### Films that contain sulfur: band gap, ionisation energy and electron affinity

What follows is a table of 13 films that contain sulfur together with their band gap, ionisation energy and electron affinity. The values are not measured but calculated, using revPBE as implemented in GPAW 26.7.0. All structures had first been relaxed with PBE, and the present calculations were carried out on these relaxed structures.

```
crystal            crystal structure                     film  band gap (eV)  ionisation energy (eV)  electron affinity (eV)
BaSrS2(001)                        –  12 Å, Ba at the surface           2.29                     3.7                     1.4
SrS(001)                           –  12 Å, Sr at the surface           2.69                     4.5                     1.8
SrPbS2(001)                        –  12 Å, Pb at the surface           1.48                     4.6                     3.1
Ge2TeS(010)                       Cm                    8.1 Å           1.05                     4.8                     3.7
NaBiSeS(11-20)                   R3m                    8.3 Å           1.79                     4.8                     3.0
Mg2Zn8S5O5(11-20)                  –    8 Å, O at the surface           1.81                     5.4                     3.6
GaCuS2(110)                    I-42d                    3.8 Å           2.17                     5.7                     3.5
InAgS2(110)                    I-42d                    8.4 Å           1.24                     5.7                     4.5
Zn3CdSe2S2(11-20)               P3m1                    8.0 Å           2.03                     5.8                     3.8
Zn6Cd2TeS7(11-20)                  –   8 Å, Te at the surface           2.32                     5.9                     3.6
SrMgS2(001)                        –  12 Å, Mg at the surface           1.89                     5.9                     4.0
CdS(10-10)                  wurtzite                   10.9 Å           1.56                     5.9                     4.4
MgHgS2(11-20)                    R3m                    8.3 Å           1.77                     6.1                     4.3
```

The electron affinity broadly follows the ionisation energy, so that crystals whose ionisation energy is higher tend to have an electron affinity that is larger too. Compare Zn6Cd2TeS7(11-20) and InAgS2(110). Although the ionisation energy of Zn6Cd2TeS7(11-20) is higher (5.9 eV against 5.7 eV), its electron affinity (3.6 eV) is smaller than the 4.5 eV of InAgS2(110). A mean ionisation energy of 4.7 eV is found for the 4 crystals that contain strontium, and of 5.6 eV for the rest.